For 9 films that contain strontium, the table reports the band gap, ionisation energy and electron affinity. These are calculated values: the unnamed code was used with HISS throughout. Structural relaxation was done beforehand with PBEsol, and the values here were calculated on those structures.

| crystal | crystal structure | film | band gap (eV) | ionisation energy (eV) | electron affinity (eV) |
|---|---|---|---|---|---|
| Sr2SO3(100) | – | 10 Å, S at the surface | 3.9 | 6.387 | 2.459 |
| Ba6Sr5Pb4S15(100) | – | 11 Å, Pb at the surface | 1.8 | 5.318 | 3.508 |
| Ra4Ba6Sr5S15(100) | – | 11 Å, Ra at the surface | 3.0 | 4.387 | 1.422 |
| Ba6Sr5Ca4S15(100) | – | 11 Å, Ca at the surface | 3.0 | 5.161 | 2.209 |
| BaSrCu2O3(100) | – | 13 Å, Sr at the surface | 3.7 | 5.386 | 1.665 |
| SrO2(100) | – | 10 Å, O at the surface | 4.8 | 5.818 | 1.012 |
| Sr2SeO3(100) | – | 10 Å, Se at the surface | 3.2 | 6.098 | 2.868 |
| Sr2ZnAsP(100) | Cmc2_1 | 4.2 Å | 1.0 | 3.180 | 2.167 |
| Ba2SrS3(100) | – | 11 Å, Ba at the surface | 3.0 | 4.575 | 1.567 |

- The largest band gap in the table belongs to SrO2(100), at 4.8 eV. The smallest belongs to Sr2ZnAsP(100), at 1.0 eV.
- In most cases, a crystal whose band gap is larger also has an ionisation energy that is higher, although there are exceptions.
- Ra4Ba6Sr5S15(100) and Ba6Sr5Pb4S15(100) go against this tendency. The band gap of Ra4Ba6Sr5S15(100) (3.0 eV) is larger than that of Ba6Sr5Pb4S15(100) (1.8 eV), yet its ionisation energy (4.387 eV) is lower than the ionisation energy of Ba6Sr5Pb4S15(100) (5.318 eV).